**Results for films with (001) faces: ionisation energy and minimum direct gap**

Calculations with r2SCAN in VASP give the ionisation energy and minimum direct gap listed below for 8 films with (001) faces. Prior to the calculations, each crystal structure had been relaxed with PBE.

<table>
<tr><th>crystal</th><th>crystal structure</th><th>film</th><th>ionisation energy (eV)</th><th>minimum direct gap (eV)</th></tr>
<tr><td>HfGeO4(001)</td><td>I4_1/a</td><td>5.3 Å</td><td>7.77</td><td>4.061</td></tr>
<tr><td>TaAlO4(001)</td><td>C2/m</td><td>6.2 Å</td><td>7.14</td><td>4.790</td></tr>
<tr><td>PbF2(001)</td><td>Pnma</td><td>15.7 Å</td><td>6.79</td><td>5.072</td></tr>
<tr><td>HfTiO4(001)</td><td>P2/c</td><td>10.2 Å</td><td>6.34</td><td>2.608</td></tr>
<tr><td>Ta3N5(001)</td><td>Cmcm</td><td>5.2 Å</td><td>5.44</td><td>1.113</td></tr>
<tr><td>Ge(001)</td><td>P4_32_12</td><td>10.7 Å, H-capped</td><td>5.27</td><td>1.452</td></tr>
<tr><td>MgTiN2(001)</td><td>Pnma</td><td>3.6 Å</td><td>4.82</td><td>2.496</td></tr>
<tr><td>Ba2PbO4(001)</td><td>I4/mmm</td><td>20.1 Å</td><td>4.16</td><td>1.550</td></tr>
</table>

On the whole, a larger minimum direct gap goes together with a higher ionisation energy in this table. An exception is found in PbF2(001) and HfGeO4(001): although the minimum direct gap of PbF2(001) is larger (5.072 eV against 4.061 eV), its ionisation energy is lower than that of HfGeO4(001) (6.79 eV against 7.77 eV).